Calculations with PBE+U in VASP yield the net spin moment per atom outside the frozen 4f shells, volume per atom and formation energy of the 8 crystals that contain aluminium in the table. Unlike the other columns, the mean atomic mass is fixed by the formula alone.

<table>
<tr><th>crystal</th><th>structure</th><th>mean atomic mass (u)</th><th>net moment per atom, without frozen 4f (μB)</th><th>volume per atom (Å³)</th><th>formation energy (eV/atom)</th></tr>
<tr><td>SmEu2Al</td><td>Imma</td><td>120.3</td><td>0.00</td><td>33.2</td><td>−0.053</td></tr>
<tr><td>SmEu2Al11</td><td>Immm</td><td>53.6</td><td>0.00</td><td>20.6</td><td>−0.288</td></tr>
<tr><td>SmEu2Mg4Al7</td><td>Immm</td><td>52.9</td><td>0.00</td><td>22.9</td><td>−0.213</td></tr>
<tr><td>GdEr2Y3Al18</td><td>R3m</td><td>51.8</td><td>0.29</td><td>19.5</td><td>−0.428</td></tr>
<tr><td>GdHo4Al6Ga9</td><td>R-3m</td><td>80.3</td><td>0.35</td><td>19.3</td><td>−0.485</td></tr>
<tr><td>PrEu2Zn2Al10</td><td>Imm2</td><td>56.4</td><td>0.94</td><td>20.8</td><td>−0.323</td></tr>
<tr><td>Gd2ErAl9Pt2</td><td>Immm</td><td>79.6</td><td>1.03</td><td>19.0</td><td>−0.682</td></tr>
<tr><td>NdGd2AlO6</td><td>Cmc2_1</td><td>58.2</td><td>1.40</td><td>14.3</td><td>−3.761</td></tr>
</table>

In the table, the highest formation energy belongs to SmEu2Al (−0.053 eV/atom) and the lowest formation energy to NdGd2AlO6 (−3.761 eV/atom). A higher formation energy mostly goes with a larger volume per atom.

A counterexample is SmEu2Al11, whose formation energy of −0.288 eV/atom is higher than the −0.323 eV/atom of PrEu2Zn2Al10, while its volume per atom, 20.6 Å³, is smaller than the 20.8 Å³ found for PrEu2Zn2Al10. A mean formation energy of −1.339 eV/atom holds for the 4 crystals that contain gadolinium, and one of −0.219 eV/atom for the others.